**Point defects in crystals that contain molybdenum: distance to the site's neighbours and change in volume per atom**

All values in the table below are results of calculations with PBE in the unnamed plane-wave code. They give the distance to the site's neighbours and change in volume per atom of 9 point defects in crystals that contain molybdenum.

```
crystal       crystal structure                      defect  mean distance to neighbours (Å)  change in volume (%)
Ba2Sr2RuMoO8               Amm2  Ca-doped, cell of 42 atoms                             2.69                  -0.5
W2MoN3                      R32                    12.5% Ta                             2.19                   0.5
InMo3Te3                 P6_3/m                    8.33% Se                             2.67                  -0.3
TaWMo2                     Cmm2                      25% Ti                             2.79                  -0.7
Ga2MoO6                P4_2/mnm  Si-doped, cell of 36 atoms                             1.84                  -2.0
TaW2Mo2N5                 P-6m2  Nb-doped, cell of 40 atoms                             2.21                   0.3
TaMoN2                    P-3m1  Sn-doped, cell of 32 atoms                             2.38                   2.4
MoSiC2                      R3m  Bi-doped, cell of 28 atoms                             2.32                   4.5
CrMo7N8                      Cm   C-doped, cell of 32 atoms                             2.14                   0.2
```

With respect to the distance to the site's neighbours, the extremes are TaWMo2 with 25% Ti at 2.79 Å and Si-doped Ga2MoO6 at 1.84 Å. A relation between the change in volume per atom and the distance to the site's neighbours is not apparent from these data.